Calculated outward shift of the neighbours and maximum gap near the Fermi level of point defects in crystals that contain magnesium

This section turns to 18 point defects in crystals that contain magnesium, whose outward shift of the neighbours and maximum gap near the Fermi level were computed with PBE as implemented in VASP and are listed in the table that follows.

```
crystal     crystal structure                                                defect  mean outward shift of neighbours (Å)  max. gap near the Fermi level (eV)
Mg2TiGeO6                  R3                   Mg-on-Ge antisite, cell of 40 atoms                                  0.13                                 3.2
MgCdW2O8                   P2      Mg-on-W antisite (4-fold site), cell of 24 atoms                                  0.13                                 2.3
MgZnGe2O6                  R3            Ge vacancy (site 1 of 2), cell of 39 atoms                                  0.26                                 2.3
Mg2Zn3S5                  R3m     Zn-on-Mg antisite (site 1 of 2), cell of 30 atoms                                 -0.07                                 2.2
Mg2SeS                   R-3m                    Se-on-S antisite, cell of 28 atoms                                  0.06                                 1.9
MgO                  P6_3/mmc                           O vacancy, cell of 31 atoms                                  0.02                                 1.8
Mg3Zn3SeS5               P3m1      Se-on-S antisite (site 5 of 5), cell of 36 atoms                                  0.09                                 1.8
MgGa4CdO8               F-43m                          Ga vacancy, cell of 27 atoms                                  0.23                                 1.7
Mg7ZnO8                  C2/m             O vacancy (site 1 of 4), cell of 31 atoms                                  0.01                                 1.3
Mg4ZnO5                  R-3m             O vacancy (site 2 of 3), cell of 39 atoms                                  0.02                                 1.3
MgZn5O6                    Cm            Zn vacancy (site 5 of 5), cell of 35 atoms                                  0.23                                 1.3
Mg2ZnS3                  Immm      Zn-on-S antisite (site 2 of 2), cell of 30 atoms                                  0.10                                 1.3
Mg3HgSe2S2               Pmm2                   Se-on-Hg antisite, cell of 32 atoms                                 -0.01                                 1.2
Mg2Sn3O8               P6_3mc            O vacancy (next to 3 Sn), cell of 25 atoms                                 -0.05                                 1.1
MgZn3Se2S2               P3m1  Se vacancy (next to 3 Mg and 1 Zn), cell of 31 atoms                                 -0.20                                 1.0
Mg3Zn2CdO6               P3m1     Mg-on-Zn antisite (site 1 of 2), cell of 36 atoms                                 -0.02                                 1.0
MgZnCd2O4                  Pm     Zn-on-Cd antisite (site 1 of 2), cell of 32 atoms                                 -0.18                                 0.6
Mg2ZnCdO4                P4mm                   Mg-on-Cd antisite, cell of 32 atoms                                 -0.12                                 0.4
```

Of all the crystals listed, the Ge vacancy in MgZnGe2O6 shows the largest outward shift of the neighbours (0.26 Å), while the smallest outward shift of the neighbours belongs to the Se vacancy in MgZn3Se2S2 (-0.20 Å). On the whole, crystals with a larger outward shift of the neighbours also tend to have a larger maximum gap near the Fermi level, although the tendency is not without exceptions. An exception can be seen in the Zn vacancy in MgZn5O6 compared with the Zn-on-Mg antisite in Mg2Zn3S5, since the Zn vacancy in MgZn5O6 has a larger outward shift of the neighbours (0.23 Å as opposed to -0.07 Å) but a smaller maximum gap near the Fermi level (1.3 eV as opposed to 2.2 eV).